**Volume per atom and density of states near the Fermi level of crystals of space group I4/mmm that contain germanium**

What follows is a table of volume per atom and density of states near the Fermi level for 10 crystals of space group I4/mmm that contain germanium, computed with PBE in CP2K 2026.2. I should add that the mean atomic mass was not calculated in the runs. You get it from the formula alone.

```
crystal	volume per atom (Å³)	mean atomic mass (u)	DOS within 0.2 eV of the Fermi level (states/eV per atom)
LuNi2Ge2	16.013	88	0.6
TaGe2	16.615	109	0.3
YNi2Ge2	16.460	70	0.7
CaCo2Ge2	16.531	61	0.5
GeBi4	30.367	182	0.6
ReGe2	15.357	110	0.5
W2Ge	15.652	147	0.8
LaPd2Ge2	20.094	99	0.5
CaPd2Ge2	19.659	80	0.5
LaScGe	26.334	85	1.3
```

The volume per atom is largest for GeBi4 (30.367 Å³) and smallest for ReGe2 (15.357 Å³). There is no clear pattern linking the volume per atom to the density of states near the Fermi level in these data.